Mean nearest-neighbour distance and formation energy of crystals that contain indium from calculation

Here we gather the calculated mean nearest-neighbour distance and formation energy of 11 crystals that contain indium. Every value was obtained with PBE using VASP.

<table>
<tr><th>crystal</th><th>structure</th><th>mean nearest-neighbour distance (Å)</th><th>formation energy (eV/atom)</th></tr>
<tr><td>In5Sb4N</td><td>R3m</td><td>2.664</td><td>0.13</td></tr>
<tr><td>In2Au3Sb</td><td>C2/m</td><td>2.921</td><td>-0.05</td></tr>
<tr><td>AlIn4AsN4</td><td>Imm2</td><td>2.172</td><td>-0.09</td></tr>
<tr><td>AlIn3Sb3As</td><td>Pmm2</td><td>2.748</td><td>-0.15</td></tr>
<tr><td>BaTiInSi2</td><td>Cmmm</td><td>2.732</td><td>-0.18</td></tr>
<tr><td>BaHfInSn2</td><td>Cmmm</td><td>3.125</td><td>-0.23</td></tr>
<tr><td>AlInAsP</td><td>P3m1</td><td>2.458</td><td>-0.35</td></tr>
<tr><td>AlInAsP</td><td>Pmn2_1</td><td>2.450</td><td>-0.38</td></tr>
<tr><td>Sc2Al2InN5</td><td>R-3m</td><td>2.166</td><td>-1.10</td></tr>
<tr><td>ScInO3</td><td>Cm</td><td>2.080</td><td>-2.48</td></tr>
<tr><td>KLaTaInO6</td><td>P4mm</td><td>2.165</td><td>-2.56</td></tr>
</table>

The two ends of the table in formation energy are In5Sb4N, with 0.13 eV/atom, and KLaTaInO6, with -2.56 eV/atom, the former having the highest formation energy and the latter the lowest formation energy. A general trend links the two properties, in that a higher formation energy usually comes with a larger mean nearest-neighbour distance. In5Sb4N and BaHfInSn2 run against this tendency. In5Sb4N has the higher formation energy (0.13 eV/atom against -0.23 eV/atom), while its mean nearest-neighbour distance of 2.664 Å is smaller than the 3.125 Å of BaHfInSn2. A mean formation energy of -0.02 eV/atom is found for the 3 crystals that contain antimony, against -0.92 eV/atom for all the rest.